## Results for crystals of space group R-3m: volume per atom, formation energy and Fermi velocity

The table lists the volume per atom, formation energy and Fermi velocity of 8 crystals of space group R-3m, calculated with PBE in the unnamed plane-wave code.

| crystal | volume per atom (Å³) | formation energy (eV/atom) | mean Fermi velocity (×10⁵ m/s) |
|---|---|---|---|
| Hg2BiBr | 31.293 | -0.098 | 5.738 |
| AlAgTe2 | 25.048 | -0.212 | 5.104 |
| AlAuTe2 | 24.598 | -0.155 | 7.176 |
| AlCuTe2 | 22.740 | -0.137 | 5.626 |
| ZrCu | 18.476 | 0.158 | 3.564 |
| AlAg | 16.975 | -0.046 | 9.635 |
| TiMo | 16.308 | 0.177 | 3.991 |
| ScNbC2 | 11.780 | -0.684 | 5.560 |

Of the crystals in the table, AlAg had the highest Fermi velocity (9.635 ×10⁵ m/s) and ZrCu the lowest Fermi velocity (3.564 ×10⁵ m/s). In this set of crystals, the Fermi velocity varied without any apparent dependence on the volume per atom. The series AlCuTe2 5.626 ×10⁵ m/s, AlAgTe2 5.104 ×10⁵ m/s, AlAuTe2 7.176 ×10⁵ m/s differed only in one element, taken from successive rows of the same group, yet the Fermi velocity varied non-monotonically. Grouping the crystals showed that the 4 that contain aluminium had an average Fermi velocity of 6.885 ×10⁵ m/s, while the remaining ones had an average of 4.713 ×10⁵ m/s.